Comparing band gap, volume per atom and density across crystals of space group C2/c

We use SIESTA 5.4.2 with WC to calculate the band gap, volume per atom and density of 7 crystals of space group C2/c. The table shows the results.

```
crystal  band gap (eV)  volume per atom (Å³)  density (g/cm³)
LuTaO4            3.91                 11.71            9.920
HfSiGe            0.00                 16.67            9.273
TaPO5             3.55                 12.69            5.459
MgZn2             0.00                 15.73            5.457
BaSe2             0.37                 32.23            5.071
NbPO5             2.83                 12.75            3.793
VPO5              1.26                 11.27            3.409
```

The largest volume per atom we find is that of BaSe2, 32.23 Å³, and the smallest volume per atom is that of VPO5, 11.27 Å³. Most crystals follow one pattern here: the larger the volume per atom, the smaller the band gap. The trend breaks for TaPO5 and VPO5. Although the volume per atom of TaPO5 is larger (12.69 Å³, compared with 11.27 Å³ for VPO5), the band gap of TaPO5 is larger (3.55 eV, compared with 1.26 eV). For the volume per atom, we find a mean of 12.11 Å³ among the 4 crystals that contain oxygen and a mean of 21.54 Å³ among the others. Here only one element changes, each time to the one below it in the same group, and the volume per atom goes up at some steps and down at others (VPO5 11.27 Å³, NbPO5 12.75 Å³, TaPO5 12.69 Å³).